A comparison of ionisation energy, electron affinity and band gap across films with (100) faces that contain arsenic

Calculations with PBE0@PBE in GPAW provide the ionisation energy, electron affinity and band gap of the 11 films with (100) faces that contain arsenic shown in the table below. The geometries were not optimised in this step, having previously been relaxed with PBE.

```
crystal,crystal structure,film,ionisation energy (eV),electron affinity (eV),band gap (eV)
Al4GaAs2P3(100),Imm2,5.9 Å,6.288,4.6,1.693
Al2Ga3As5(100),Imm2,6.1 Å,5.894,4.3,1.552
AlGa2As3(100),Imm2,10.2 Å,5.812,3.6,2.208
In5AsP4(100),Imm2,8.5 Å,5.883,3.6,2.286
Al6Ga4As5P5(100),–,"8 Å, P at the surface",6.156,3.6,2.565
GaAlAs2(100),C2,8.1 Å,5.918,3.5,2.397
Al3Ga2As5(100),–,"8 Å, As at the surface",5.956,3.5,2.443
Ga3As2P(100),Imm2,8.0 Å,5.847,3.3,2.506
AlGa4As5(100),I-4,18.2 Å,5.050,3.1,1.946
Al3Ga2As2P3(100),Imm2,4.0 Å,6.520,3.1,3.423
AlIn2As3(100),I-4m2,4.3 Å,5.936,3.0,2.898
```

In general, the band gap decreases as the electron affinity increases, although the correspondence is not strict. One departure concerns Al6Ga4As5P5(100) and AlGa4As5(100). With an electron affinity of 3.6 eV, Al6Ga4As5P5(100) exceeds AlGa4As5(100) (3.1 eV), while its band gap, at 2.565 eV, is larger than that of AlGa4As5(100), at 1.946 eV. Al3Ga2As2P3(100) stands at the upper end of the range, with a band gap of 3.423 eV, and Al2Ga3As5(100) at the lower end, with 1.552 eV.